Crystals of space group P4_2/mnm: calculated volume per atom and formation energy

We computed the volume per atom and formation energy of 10 crystals of space group P4_2/mnm with PBE in VASP 6.6.1. The values are listed below. The mean atomic mass is given for reference. It depends only on the formula and was not computed.

| crystal | mean atomic mass (u) | volume per atom (Å³) | formation energy (eV/atom) |
|---|---|---|---|
| MgBi2O6 | 59.81 | 13.31 | -1.259 |
| Ni2TeO6 | 37.89 | 10.26 | -0.826 |
| TbCo4P2 | 65.23 | 12.67 | -0.754 |
| ZrMn4P2 | 53.27 | 12.29 | -0.741 |
| TmNi4As2 | 79.08 | 13.93 | -0.621 |
| LuV4Si2 | 62.13 | 15.62 | -0.394 |
| Dy2CrC2 | 80.20 | 15.06 | -0.243 |
| V10Pd4Ru | 69.08 | 14.09 | -0.111 |
| ErZrZnFe2 | 87.11 | 17.61 | -0.105 |
| Mg3NiBi | 68.12 | 21.52 | -0.088 |

Looking down the table, one sees that the formation energy mostly follows the volume per atom: crystals with a larger volume per atom usually have a higher formation energy. A comparison of MgBi2O6 with ZrMn4P2 runs against this tendency: MgBi2O6 has a larger volume per atom (13.31 Å³ against 12.29 Å³), and yet its formation energy, -1.259 eV/atom, is lower than the -0.741 eV/atom of ZrMn4P2. Among the crystals in the table, Mg3NiBi has the highest formation energy (-0.088 eV/atom) and MgBi2O6 has the lowest formation energy (-1.259 eV/atom). Although the volume per atom of TmNi4As2 (13.93 Å³) is close to that of V10Pd4Ru (14.09 Å³), the two differ clearly in formation energy, with -0.621 eV/atom and -0.111 eV/atom.